## Calculated band gap and mean nearest-neighbour distance of films that contain yttrium

Calculations with PBEsol in Quantum ESPRESSO give the band gap and mean nearest-neighbour distance of the 15 films that contain yttrium listed in the table below.

```
crystal          crystal structure                    film  band gap (eV)  mean nearest-neighbour distance (Å)
LaY(11-20)                 WC type                   5.4 Å          0.000                                 3.41
Y2AlGaN4(010)                   Cm                   3.5 Å          1.776                                 1.90
YSc2(11-20)                   R-3m                   5.0 Å          0.000                                 3.07
YScIn2N4(110)                    –   9 Å, Y at the surface          0.000                                 2.25
Y3AgAu(100)                      –  8 Å, Ag at the surface          0.000                                 2.91
YN(001)                  rock salt                   7.3 Å          0.228                                 2.35
YS(001)                          –  11 Å, Y at the surface          0.000                                 2.69
YInN2(110)                  P4/mmm                   7.2 Å          0.000                                 2.32
LaY3O6(010)                     Cm                   3.7 Å          2.828                                 2.15
YScN2(110)                  P4/mmm                  14.1 Å          0.000                                 2.25
YSb(001)                 rock salt                  12.2 Å          0.000                                 3.02
YIr(110)                 CsCl type                   9.6 Å          0.000                                 2.85
Y2ScAlO6(11-20)                R-3                   5.5 Å          3.719                                 1.94
YSc(11-20)                 WC type                  13.8 Å          0.000                                 3.25
YNi(010)                      Pnma                   6.1 Å          0.000                                 2.58
```

The band gap tends to run against the mean nearest-neighbour distance. Crystals whose mean nearest-neighbour distance is larger mostly show a smaller band gap, though not in every case. The tendency does not hold for YN(001) and YScIn2N4(110). Here the crystal with the larger mean nearest-neighbour distance, YN(001) (2.35 Å against 2.25 Å), has the larger band gap: 0.228 eV against 0.000 eV.